Crystals that contain chlorine, calculated formation energy and band gap

Calculated values (LDA, SIESTA) of the formation energy and band gap are tabulated for 13 crystals that contain chlorine.

| crystal | formation energy (eV/atom) | band gap (eV) |
|---|---|---|
| ZrMoCl4 (P2/m) | -1.55 | 0.00 |
| Pb2NCl (P-4m2) | -0.22 | 0.00 |
| CsRbInAuCl6 (F-43m) | -1.65 | 0.00 |
| NaTiAsCl (R3m) | -1.07 | 0.00 |
| ZrCl (R-3m) | -1.61 | 0.00 |
| HfCl (R-3m) | -1.57 | 0.00 |
| CsRbInAgCl6 (F-43m) | -1.78 | 0.62 |
| Li6NiCl8 (Fm-3m) | -1.89 | 0.76 |
| Cu4ICl3 (P-43m) | -0.44 | 1.01 |
| Cs2Pb2Br3Cl3 (Cm) | -1.72 | 1.92 |
| CsK2Cl3 (C2/m) | -2.24 | 4.89 |
| Ca4Cl5F3 (P-43m) | -3.18 | 5.03 |
| Li6MgCl8 (Fm-3m) | -2.17 | 6.24 |

The highest formation energy in the table is found for Pb2NCl (-0.22 eV/atom), the lowest for Ca4Cl5F3 (-3.18 eV/atom). The formation energy and the band gap tend to move in opposite directions. Cu4ICl3 and CsRbInAuCl6 run against this. Cu4ICl3 has the higher formation energy (-0.44 eV/atom against -1.65 eV/atom), but its band gap, 1.01 eV, is larger than the 0.00 eV of CsRbInAuCl6.